### Results for crystals that contain nitrogen, density of states near the Fermi level, formation energy and mean nearest-neighbour distance

I calculated the density of states near the Fermi level, formation energy and mean nearest-neighbour distance of 8 crystals that contain nitrogen with r2SCAN+SOC in the unnamed code. The results are in the table.

```
crystal           DOS within 0.2 eV of the Fermi level (states/eV per atom)  formation energy (eV/atom)  mean nearest-neighbour distance (Å)
Ti3N (P6_322)                                                          0.47                     -1.0919                                 2.07
Ti3N2 (R-3m)                                                           0.41                     -1.6756                                 2.09
Ti2CN (Pmmn)                                                           0.28                     -1.5389                                 2.12
TiNbN2 (Pmm2)                                                          0.59                     -1.4291                                 2.18
Zr2Ta2CN (P3m1)                                                        0.55                     -0.9336                                 2.22
ZrHf3N4 (I4/mmm)                                                       0.29                     -1.8923                                 2.26
ZrHf2CN2 (P3m1)                                                        0.26                     -1.6829                                 2.26
Zr3N (P6_322)                                                          0.53                     -1.0499                                 2.27
```

Of the crystals in the table, TiNbN2 has the highest density of states near the Fermi level, 0.59 states/eV per atom, and ZrHf2CN2 the lowest density of states near the Fermi level, 0.26 states/eV per atom. As a tendency, a higher formation energy goes with a higher density of states near the Fermi level. An exception is Zr3N: its formation energy is higher than that of TiNbN2 (-1.0499 eV/atom against -1.4291 eV/atom), yet its density of states near the Fermi level is lower (0.53 states/eV per atom against 0.59 states/eV per atom). Close in formation energy (-1.6756 eV/atom for Ti3N2, -1.6829 eV/atom for ZrHf2CN2), the two differ clearly in density of states near the Fermi level: 0.41 states/eV per atom and 0.26 states/eV per atom.